# Table of minimum direct gaps for crystals that contain cadmium

The minimum direct gaps shown here for 7 crystals that contain cadmium are calculated values. VASP was used, with HSE06 as the method. Prior to these calculations, the structures were relaxed with r2SCAN. Unlike the other columns, the mean atomic mass follows directly from the formula.

```
crystal           structure  minimum direct gap (eV)  mean atomic mass (u)
GaInCdTe4              P222                     1.33                 115.3
Zn3CdSe4              P-4m2                     2.08                  78.1
CdSb                   Pbca                     0.84                 117.1
GaInCdS4               P222                     2.60                  60.7
CsCdBr3    cubic perovskite                     2.32                  97.0
Cd2SeS                 Pmmn                     0.80                  84.0
CdSnP2                P-4m2                     0.76                  73.3
```

When the mean atomic mass and the minimum direct gap are compared across the table, no consistent relation is found. Of all crystals in the table, CdSnP2 has the smallest minimum direct gap (0.76 eV) and GaInCdS4 the largest (2.60 eV).